On the band gap, mean nearest-neighbour distance and surface energy of films that contain scandium

This section turns to 15 films that contain scandium, whose band gap, mean nearest-neighbour distance and surface energy were computed with PBE as implemented in VASP 6.6.1 and are listed in the table that follows.

```
crystal          crystal structure    film  band gap (eV)  mean nearest-neighbour distance (Å)  surface energy (J/m²)
YScO3(11-20)                  P3m1   3.5 Å           3.09                                2.023                  1.081
ScAlN2(010)                     Cm  15.2 Å           2.55                                1.925                  1.577
ScZnInO4(11-20)                R3m   5.2 Å           1.61                                1.984                  1.045
Sc2AlIn2N5(010)               Imm2   6.8 Å           1.17                                2.193                  0.880
Sc4InN5(110)                I4/mmm   6.8 Å           1.01                                2.214                  1.047
Sc3Al2N5(010)                 Immm   6.6 Å           0.79                                2.118                  1.037
Sc2AlN3(001)                  Immm  18.5 Å           0.69                                2.109                  2.554
Sc2Al2InN5(110)               C2/m   5.9 Å           0.56                                1.930                  1.713
ScNbSi2(100)                Pmn2_1   9.2 Å           0.00                                2.517                  1.806
ScTaRu2Si2(100)             Pmn2_1   6.0 Å           0.00                                2.473                  2.330
Sc2Pt3Si2(010)                Pbam  13.1 Å           0.00                                2.549                  1.776
Sc3Cd(0001)               P6_3/mmc   7.8 Å           0.00                                3.144                  1.176
ScPt3(111)              Cu3Au type   6.9 Å           0.00                                2.797                  1.752
ScGaInN3(100)               P2_1/m   5.6 Å           0.00                                2.023                  2.126
ScNiSi(010)                   Pnma   4.0 Å           0.00                                2.384                  1.769
```

Broadly speaking, the mean nearest-neighbour distance falls as the band gap rises in this set, so that crystals with a larger band gap mostly show a smaller mean nearest-neighbour distance. The comparison between Sc4InN5(110) and ScGaInN3(100) does not fit this picture. The band gap of Sc4InN5(110) is 1.01 eV, larger than the 0.00 eV of ScGaInN3(100), but the mean nearest-neighbour distance of Sc4InN5(110) is larger, at 2.214 Å compared with 2.023 Å. The mean band gap is 0.00 eV among the 4 crystals that contain silicon and 1.04 eV among those that do not.